**Crystals that contain sulfur compared by minimum direct gaps**

The following table gives calculated minimum direct gaps for 10 crystals that contain sulfur. The calculations used vdW-DF-C09 and were carried out in SIESTA. Keep in mind that the geometries come from an earlier relaxation with r2SCAN+D3(BJ). Note for newcomers: the mean atomic mass column comes from the chemical formula, not from the calculations.

```json
[
  {"crystal": "TiPtS4 (P2/m)", "minimum direct gap (eV)": 0.6, "mean atomic mass (u)": 62},
  {"crystal": "ZrHf2TiS8 (P2/m)", "minimum direct gap (eV)": 0.6, "mean atomic mass (u)": 63},
  {"crystal": "Sn2Se3S (P2/m)", "minimum direct gap (eV)": 0.9, "mean atomic mass (u)": 84},
  {"crystal": "Zr3Se2S4 (P-1)", "minimum direct gap (eV)": 1.1, "mean atomic mass (u)": 62},
  {"crystal": "Al8Te2Se3S3 (Cm)", "minimum direct gap (eV)": 1.2, "mean atomic mass (u)": 50},
  {"crystal": "Ga2SeS (R3m)", "minimum direct gap (eV)": 1.3, "mean atomic mass (u)": 63},
  {"crystal": "W2TeS3 (Pmc2_1)", "minimum direct gap (eV)": 1.3, "mean atomic mass (u)": 99},
  {"crystal": "TaReMo2S8 (Pmm2)", "minimum direct gap (eV)": 1.4, "mean atomic mass (u)": 68},
  {"crystal": "Mg2In2Te2S3 (P-3m1)", "minimum direct gap (eV)": 1.5, "mean atomic mass (u)": 70},
  {"crystal": "WMo3S8 (Pmm2)", "minimum direct gap (eV)": 1.5, "mean atomic mass (u)": 61}
]
```

No clear trend links mean atomic mass to minimum direct gap in this set of crystals. ZrHf2TiS8 and Zr3Se2S4 have nearly the same mean atomic mass (63 u and 62 u), but clearly different minimum direct gap: 0.6 eV against 1.1 eV.